We calculated the mean nearest-neighbour distance and formation energy of 18 crystals of three elements using revPBE as implemented in GPAW 26.7.0, and the results are collected in the following table. The mean atomic mass requires no calculation, as it is fixed by the chemical formula.

| crystal | structure | mean nearest-neighbour distance (Å) | formation energy (eV/atom) | mean atomic mass (u) |
|---|---|---|---|---|
| Si3Ge3N8 | R-3m | 1.86 | -0.1584 | 29.59 |
| AlInO3 | R3c | 1.96 | -2.0270 | 37.96 |
| HfSiO4 | Cmmm | 1.88 | -2.6371 | 45.10 |
| NaTiAs | P4/nmm | 2.79 | -0.5799 | 48.59 |
| AlIn3N4 | Cm | 2.05 | -0.0732 | 53.43 |
| GaAl3As4 | P-43m | 2.50 | -0.4597 | 56.29 |
| GaBAs2 | R3m | 2.21 | 0.0389 | 57.59 |
| NbNiSi | half-Heusler | 2.46 | -0.3759 | 59.89 |
| Sc2PBr3 | P4/mmm | 2.69 | -1.2446 | 60.10 |
| Y3GaC | Pm-3m | 2.65 | -0.5362 | 69.69 |
| NiCu2Ag | F-43m | 2.60 | 0.1672 | 73.41 |
| Ni2CuSn | F-43m | 2.61 | -0.0358 | 74.91 |
| MgAu2C2 | P-3m1 | 2.30 | 1.1911 | 88.45 |
| HfMoC | P3m1 | 2.20 | -0.4517 | 95.48 |
| AlPtMo6 | Pm-3 | 2.54 | -0.1792 | 99.72 |
| Ni2AuSn | F-43m | 2.72 | 0.0524 | 108.27 |
| Sn2TeSe | R-3m | 3.10 | -0.3180 | 111.00 |
| TlPbI3 | cubic perovskite | 3.50 | -0.6214 | 158.46 |

Among the crystals in the table, TlPbI3 has the largest mean nearest-neighbour distance (3.50 Å), whereas Si3Ge3N8 has the smallest (1.86 Å). In general, a higher mean atomic mass goes along with a larger mean nearest-neighbour distance in this set. This trend does not hold for every pair, however. Of HfMoC and NaTiAs, HfMoC has the higher mean atomic mass (95.48 u against 48.59 u), yet its mean nearest-neighbour distance (2.20 Å) is smaller than that of NaTiAs (2.79 Å).